Density of states near the Fermi level and change in volume per atom across point defects in crystals that contain germanium

For 16 point defects in crystals that contain germanium we have calculated the density of states near the Fermi level and change in volume per atom with r2SCAN, using the unnamed code, and the results are collected in the following table.

\begin{tabular}{lrrrr}
\hline
crystal & crystal structure & defect & DOS within 0.4 eV of the Fermi level (states/eV per atom) & change in volume (\%) \\
\hline
YGe3 & Cmcm & Zr-doped, cell of 32 atoms & 0.3 & -1.7 \\
YCo2Ge2 & I4/mmm & Si-doped, cell of 25 atoms & 0.6 & -0.7 \\
Si5GeC4 & Imm2 & P-doped, cell of 30 atoms & 0.1 & -0.7 \\
TaGe2 & P6\_222 & Si-doped, cell of 27 atoms & 0.3 & -0.6 \\
FeCo2Ge & Heusler & 12.5\% Ni & 0.3 & -0.4 \\
V3Ge & Pm-3n & Ga-doped, cell of 32 atoms & 1.2 & 0.2 \\
Ni2Pd2SiGe3 & Pm & Al-doped, cell of 32 atoms & 0.3 & 0.2 \\
Si3Ge2C & Cm & 12.5\% As & 0.1 & 0.3 \\
Ti2Si3Ge & P2 & 6.25\% Nb & 0.3 & 0.3 \\
NiPtGe & Pmmn & 8.33\% Cu & 0.4 & 0.4 \\
Ge11Sn5 & Pmm2 & Sb-doped, cell of 32 atoms & 0.1 & 1.0 \\
Zr3Ti3SiGe2 & P-62m & Bi-doped, cell of 54 atoms & 0.6 & 1.1 \\
ThGe2 & Cmmm & 10\% Ba & 0.3 & 2.0 \\
W3MoSi4Ge4 & I4mm & 12.5\% In & 0.2 & 2.7 \\
Ni3PdSi2Ge2 & Pm & 12.5\% Bi & 0.3 & 3.1 \\
Ni8Si7Ge & Cm & 12.5\% Ag & 0.3 & 5.0 \\
\hline
\end{tabular}

In the table, Ni8Si7Ge with 12.5% Ag has the largest change in volume per atom and Zr-doped YGe3 the smallest, with values of 5.0 % and -1.7 % respectively. Setting the change in volume per atom beside the density of states near the Fermi level, we see no recognizable trend in the values of this table.